Here are 13 crystals that contain platinum. For each one we give the density and formation energy, calculated with LDA in VASP 6.6.1.

| crystal | density (g/cm³) | formation energy (eV/atom) |
|---|---|---|
| ZnCd2Pt (P4/mmm) | 12.0 | -0.131 |
| Ni2Pt2Si3Ge (Pm) | 10.2 | -0.616 |
| NiPtGe2 (Pmn2_1) | 11.4 | -0.432 |
| AgAu2Pt (P-6m2) | 18.1 | -0.002 |
| ZnNiPt2 (C2/m) | 16.1 | -0.262 |
| PtS (rock salt) | 12.4 | -0.138 |
| PtSnSe2S2 (Pm) | 7.2 | -0.461 |
| NiPtTe2 (R3m) | 10.4 | -0.250 |
| NiPtS2 (R3m) | 8.6 | -0.373 |
| Pd2Pt4Ge3 (Amm2) | 15.2 | -0.449 |
| PdPtRu2Si2 (P-6m2) | 11.7 | -0.352 |
| CuPt3 (I4/mmm) | 19.3 | -0.071 |
| Al8Co6CuPt (Pmmm) | 7.4 | -0.666 |

Compare the formation energy with the density. On the whole, a higher formation energy comes with a higher density. Take NiPtTe2 and Pd2Pt4Ge3. The formation energy of NiPtTe2 is higher, -0.250 eV/atom against -0.449 eV/atom. But its density is lower, 10.4 g/cm³ against 15.2 g/cm³. Also look at ZnCd2Pt and ZnNiPt2. With -0.131 eV/atom, ZnCd2Pt has a higher formation energy than ZnNiPt2, which has -0.262 eV/atom. The density does not follow. It is 12.0 g/cm³ for ZnCd2Pt and 16.1 g/cm³ for ZnNiPt2. So the density of ZnCd2Pt is lower. CuPt3 has the highest density in the table, at 19.3 g/cm³. PtSnSe2S2 has the lowest density, at 7.2 g/cm³.

A calculated crystal is not always a real one. Calculations of this kind do not show whether all of these can be made, and some exist only on paper.